I calculated the band gaps of 9 crystals of space group I-4 that contain nitrogen with PBE in CP2K, and the table below lists the results. The crystal structures had been relaxed with PBEsol before these calculations. Unlike the other columns, the mean atomic mass is not computed but read off the formula. As usual with PBE, the band gaps here are likely underestimated relative to experiment. Whether every crystal here can be made is not something these calculations show. Some are only on paper.

```
crystal,mean atomic mass (u),band gap (eV)
Si5GeN8,23.2,3.690
HfSi5N8,30.8,3.468
Ca2TiGeN4,32.1,2.852
HfSi4GeN8,34.0,2.544
AlGa4N5,37.6,2.205
Al2GaInN4,36.8,2.111
YAl2InN4,39.2,1.872
HfC5N8,25.0,1.104
SnC5N8,20.8,1.056
```

Sorting by the mean atomic mass does not bring the band gap into any recognisable order.